**Crystals of space group Cm and their calculated Young's modulus and maximum zone-centre phonon frequency without LO shift**

The table below lists the Young's modulus and maximum zone-centre phonon frequency without LO shift of 12 crystals of space group Cm, calculated with SevenNet-0 in SevenNet 0.13.0. Unlike the other columns, the mean atomic mass is taken from the formula rather than from any calculation.

\begin{tabular}{lrrr}
\hline
crystal & mean atomic mass (u) & Young's modulus (GPa) & max. phonon at Γ, no LO shift (cm⁻¹) \\
\hline
Al6PN5 & 21.91 & 178.55 & 702.98 \\
Al4AsP3 & 34.47 & 90.78 & 398.52 \\
NbSiC2 & 36.25 & 94.19 & 811.07 \\
Y2Sc3InN6 & 42.63 & 234.18 & 610.98 \\
YSc2In2N5 & 47.85 & 208.24 & 548.77 \\
Al4GaB3As8 & 50.59 & 82.62 & 543.46 \\
LuScTa2O8 & 59.15 & 126.32 & 912.85 \\
MoAsP & 67.28 & 107.96 & 335.94 \\
Hf3Nb3CrN7 & 68.87 & 210.63 & 596.57 \\
Si3Ge8Sn3 & 72.96 & 39.55 & 384.22 \\
Cd7HgSe8 & 101.20 & 32.81 & 174.28 \\
Cd3Hg3Se2S4 & 102.10 & 35.30 & 262.74 \\
\hline
\end{tabular}

There is a general tendency for the maximum zone-centre phonon frequency without LO shift to be higher in crystals whose Young's modulus is higher, with some departures. Compare YSc2In2N5 with NbSiC2. The Young's modulus is 208.24 GPa for YSc2In2N5 and 94.19 GPa for NbSiC2, so it is higher for YSc2In2N5, yet the maximum zone-centre phonon frequency without LO shift of YSc2In2N5, 548.77 cm⁻¹, is lower than the 811.07 cm⁻¹ of NbSiC2. Y2Sc3InN6 and LuScTa2O8 do not follow the tendency either. For Y2Sc3InN6 the Young's modulus is higher (234.18 GPa, as opposed to 126.32 GPa for LuScTa2O8), whereas its maximum zone-centre phonon frequency without LO shift is lower, 610.98 cm⁻¹ compared with 912.85 cm⁻¹. The Young's modulus ranges from 32.81 GPa for Cd7HgSe8 to 234.18 GPa for Y2Sc3InN6.